## Crystals that contain oxygen: effective electron mass, effective hole mass and band gap

Using FLEUR and PW91, the effective electron mass, effective hole mass and band gap were calculated for 7 crystals that contain oxygen. The results are tabulated below. Structural relaxation was carried out beforehand with PBEsol, and the resulting structures were used without further change. Unlike the other columns, the mean atomic mass is obtained from the formula rather than from the calculations.

```
crystal,mean atomic mass (u),electron mass (mₑ),hole mass (mₑ),band gap (eV)
Bi2SeO2 (I4/mmm),105.8,0.2,0.49,0.52
SrPbO2 (Pma2),81.7,0.2,0.31,1.25
Mg2Zn3O5 (Imm2),32.5,0.3,1.22,1.49
GaInAg2O4 (P2/m),58.0,0.3,0.68,0.40
Na2NbBiO6 (R-3),44.4,0.5,3.94,1.14
Lu2Zr2O7 (Fd-3m),58.6,0.6,1.23,2.12
TiSiO4 (Cmmm),23.3,0.8,1.78,1.12
```

- There is a general tendency for the effective electron mass to increase along with the effective hole mass, with some departures from it.
- A case that does not fit is the comparison of Na2NbBiO6 (effective hole mass 3.94 mₑ, effective electron mass 0.5 mₑ) with Lu2Zr2O7 (effective hole mass 1.23 mₑ, effective electron mass 0.6 mₑ), where the larger effective hole mass is accompanied by a smaller effective electron mass.
- Although their effective hole masses are almost equal, at 1.22 mₑ and 1.23 mₑ, Mg2Zn3O5 and Lu2Zr2O7 differ markedly in effective electron mass: 0.3 mₑ against 0.6 mₑ.